Below you find the bulk modulus, Young's modulus and volume per atom for 14 crystals of three elements. The numbers are calculated values. We used r2SCAN+D4 in the unnamed code. The mean atomic mass is not a calculated result. It follows from the formula.

| crystal | bulk modulus (GPa) | Young's modulus (GPa) | volume per atom (Å³) | mean atomic mass (u) |
|---|---|---|---|---|
| Al2SeS (P-6m2) | 31.14 | 47.0 | 23.5 | 41 |
| MgHg3S4 (P3m1) | 60.23 | 42.3 | 24.9 | 94 |
| NaLiH2 (P4/mmm) | 28.66 | 64.6 | 11.1 | 8 |
| CsS2O6 (R-3m) | 150.55 | 233.5 | 11.0 | 33 |
| Bi2Te2Se (R-3m) | 27.93 | 43.5 | 33.3 | 150 |
| CsSe2O6 (Fd-3m) | 136.13 | 233.4 | 13.0 | 43 |
| LuGaO3 (R-3) | 195.22 | 192.1 | 11.4 | 59 |
| Zn3CdSe4 (I-42m) | 25.17 | 39.9 | 23.3 | 78 |
| Ga4AsP3 (Amm2) | 86.40 | 137.8 | 20.6 | 56 |
| GaIn3As4 (P-43m) | 62.78 | 82.9 | 26.7 | 89 |
| CuAg3Br4 (P-43m) | 37.90 | 5.0 | 27.8 | 88 |
| Rb4Br3Cl (Im-3m) | 18.59 | 27.7 | 33.6 | 77 |
| Al4AsP3 (Amm2) | 88.52 | 126.3 | 20.9 | 34 |
| NaInS2 (R-3m) | 54.83 | 85.2 | 20.7 | 50 |

Crystals with a higher Young's modulus tend to have a smaller volume per atom. Compare Ga4AsP3 with NaLiH2. The Young's modulus is 137.8 GPa for Ga4AsP3 and 64.6 GPa for NaLiH2. By the tendency, you would expect the opposite of what we find: the volume per atom of Ga4AsP3 is larger, 20.6 Å³ against 11.1 Å³. The largest volume per atom belongs to Rb4Br3Cl (33.6 Å³). The smallest volume per atom belongs to CsS2O6 (11.0 Å³). Among the crystals that contain oxygen, 3 in all, the mean volume per atom is 11.8 Å³. Among the others it is 24.2 Å³.